Logged here are 9 films that contain yttrium with their mean nearest-neighbour distance and surface energy, computed at the SevenNet-0 level using SevenNet.

| crystal | crystal structure | film | mean nearest-neighbour distance (Å) | surface energy (J/m²) |
|---|---|---|---|---|
| YScInN3(110) | I4mm | 7.1 Å | 2.27 | 0.8 |
| PaYO4(110) | I4_1/amd | 3.8 Å | 2.15 | 0.9 |
| YAuGe(11-20) | P6_3mc | 6.7 Å | 2.76 | 0.9 |
| YNi(010) | Pnma | 4.1 Å | 2.49 | 1.0 |
| YTiO3(100) | Pnma | 11.4 Å | 2.04 | 1.0 |
| LaYO3(010) | P2_1/m | 7.5 Å | 2.23 | 1.0 |
| YVRu2(110) | P4/mmm | 6.5 Å | 2.55 | 1.3 |
| Y2ScAlN4(11-20) | R-3m | 4.9 Å | 2.15 | 2.1 |
| YN(110) | rock salt | 5.2 Å | 2.39 | 2.3 |

The highest surface energy in the table belongs to YN(110) (2.3 J/m²), and the lowest to YScInN3(110) (0.8 J/m²). Sorting by mean nearest-neighbour distance does not bring the surface energy into any recognisable order here. Taking only the 3 crystals that contain nitrogen gives a mean surface energy of 1.7 J/m². The rest of the table gives 1.0 J/m².